The table lists the density, mean nearest-neighbour distance and formation energy of 9 crystals that contain boron, which we calculate with LDA in CP2K.

```
crystal,density (g/cm³),mean nearest-neighbour distance (Å),formation energy (eV/atom)
AlBN2 (R3m),3.4,1.6299,-1.34
AlB2P3 (Fmm2),2.2,1.9018,0.16
Al3B3AsN5 (Cm),3.0,1.5982,-0.77
In3BN4 (P-43m),7.0,1.8198,-0.26
Al3B3PN5 (Cm),2.6,1.5925,-0.86
AlB3Sb2N2 (P3m1),4.8,1.9680,0.20
AlB2P3 (Cmcm),2.3,1.8998,0.13
ScBN2 (Amm2),3.8,1.5950,-1.21
B4BiP3 (Amm2),5.4,1.9817,0.02
```

A higher formation energy tends to go with a larger mean nearest-neighbour distance in this set. AlB2P3 (Fmm2) and B4BiP3 run against this tendency: AlB2P3 (Fmm2) has the higher formation energy of the two (0.16 eV/atom against 0.02 eV/atom), yet its mean nearest-neighbour distance, 1.9018 Å, is smaller than that of B4BiP3, 1.9817 Å. Another exception involves Al3B3PN5 and AlBN2. Although the formation energy of Al3B3PN5 is higher (−0.86 eV/atom against −1.34 eV/atom), the mean nearest-neighbour distance of Al3B3PN5 is smaller than that of AlBN2 (1.5925 Å against 1.6299 Å). Of all entries, AlB3Sb2N2 has the highest formation energy, at 0.20 eV/atom, and AlBN2 has the lowest, at −1.34 eV/atom.